### Density of states near the Fermi level and work function for films with (001) faces

The table below lists 15 films with (001) faces with their density of states near the Fermi level and work function. All values were calculated with LDA in GPAW 26.7.0. All structures used here were first relaxed with PBEsol.

\begin{tabular}{lrrrr}
\hline
crystal & crystal structure & film & DOS within 0.2 eV of the Fermi level (states/eV per atom) & work function (eV) \\
\hline
Li9Al4(001) & P-1 & 10.3 Å & 0.309 & 3.0 \\
CdSnTe2(001) & – & 13 Å, Cd at the surface & 0.334 & 5.0 \\
Au4Pd(001) & C2/m & 18.0 Å & 0.351 & 5.4 \\
PtSi(001) & Pnma & 14.8 Å & 0.357 & 4.9 \\
Al(001) & fcc & 6.0 Å & 0.377 & 4.5 \\
NbC(001) & rock salt & 8.9 Å & 0.403 & 3.9 \\
Li(001) & fcc & 15.1 Å & 0.444 & 3.0 \\
Si2Sn9(001) & – & 9 Å, Si at the surface & 0.471 & 4.2 \\
BaPtSi(001) & – & 10 Å, Pt at the surface & 0.523 & 3.3 \\
MnAlGe(001) & P4/nmm & 5.8 Å & 0.539 & 4.8 \\
Ta3Si2Ge4(001) & C2 & 20.0 Å & 0.540 & 4.6 \\
Ba2RuO4(001) & I4/mmm & 13.3 Å & 0.584 & 2.3 \\
LiCoAs(001) & P4/nmm & 12.1 Å & 0.756 & 3.0 \\
FeCo3(001) & C2/c & 4.0 Å & 1.085 & 3.9 \\
Co2C(001) & Pnnm & 11.4 Å & 1.229 & 5.0 \\
\hline
\end{tabular}

Sorting by work function does not bring any clear order into density of states near the Fermi level for this set. Among these crystals, Co2C(001) has the highest density of states near the Fermi level (1.229 states/eV per atom) and Li9Al4(001) the lowest (0.309 states/eV per atom).